Computed band gap, effective hole mass and effective electron mass, crystals of space group R3m that contain phosphorus

We calculate the band gap, effective hole mass and effective electron mass of 17 crystals of space group R3m that contain phosphorus with r2SCAN, using VASP 6.6.1, and collect the results in the table below. All structures come from a prior relaxation with PBEsol.

```
crystal      band gap (eV)  hole mass (mₑ)  electron mass (mₑ)
Ga5As4P               1.15            0.14                0.08
AlIn6As3P4            0.70            0.16                0.06
AlGaSbP               0.65            0.17                0.31
GaIn3P4               0.94            0.19                0.11
AlGa6As4P3            1.35            0.21                0.20
Al3In4As4P3           0.98            0.23                0.09
Ga5AsP4               1.61            0.23                0.31
Ga4InAsP4             1.27            0.24                0.17
Ga3BP4                0.98            0.24                0.24
AlGa4P5               1.85            0.25                0.34
Ga3In2P5              1.23            0.26                0.17
AlInP2                1.68            0.29                0.33
Al5As4P               1.73            0.29                0.32
Al4As3P               1.73            0.30                0.32
Al3InAs2P2            1.70            0.31                0.34
NaInPI                1.16            0.35                0.38
Al5AsP4               1.61            0.39                0.32
```

Of all crystals in the table, AlGa4P5 has the largest band gap (1.85 eV) and AlGaSbP the smallest (0.65 eV). As a rule, where the band gap is larger, the effective electron mass is larger too. Compare Ga5As4P with AlGaSbP: Ga5As4P has the larger band gap, 1.15 eV against 0.65 eV, while its effective electron mass of 0.08 mₑ is smaller than the 0.31 mₑ of AlGaSbP. The tendency also fails for Al5As4P and NaInPI. Al5As4P reaches a larger band gap than NaInPI, 1.73 eV against 1.16 eV, and still ends up with a smaller effective electron mass: 0.32 mₑ compared with 0.38 mₑ. A nearly equal band gap (1.15 eV for Ga5As4P, 1.16 eV for NaInPI) does not bring a similar effective electron mass here, since the values are 0.08 mₑ and 0.38 mₑ.